Effective hole mass and effective electron mass computed for crystals of four elements

Calculations with BLYP in VASP gave the effective hole mass and effective electron mass of the 8 crystals of four elements listed here. Structural relaxation had been carried out earlier with a different method, PBEsol. The mean atomic mass was not a calculated result. It followed directly from the chemical formula.

| crystal | structure | mean atomic mass (u) | hole mass (mₑ) | electron mass (mₑ) |
|---|---|---|---|---|
| Zn2Al3InO8 | R-3m | 32 | 1.808 | 0.3 |
| YSc5InN7 | Cm | 38 | 0.497 | 0.3 |
| MgZnCd2O4 | P-4m2 | 47 | 0.436 | 0.1 |
| AlInCdO4 | R3m | 45 | 2.682 | 0.2 |
| NaLiIn2Se4 | C222_1 | 72 | 0.603 | 0.2 |
| LiGaSeS | Pmn2_1 | 47 | 0.834 | 0.3 |
| HfTi2SiO8 | Pm | 36 | 1.936 | 1.1 |
| ScBAsP | R3m | 40 | 0.565 | 0.6 |

No crystal in the table exceeded HfTi2SiO8 in effective electron mass, which came to 1.1 mₑ, and none fell below MgZnCd2O4, at 0.1 mₑ. The table showed a tendency for crystals of higher mean atomic mass to have a smaller effective electron mass. Not every crystal followed this tendency. ScBAsP, with a mean atomic mass of 40 u, had a higher mean atomic mass than Zn2Al3InO8 (32 u), yet its effective electron mass of 0.6 mₑ was larger than the 0.3 mₑ of Zn2Al3InO8.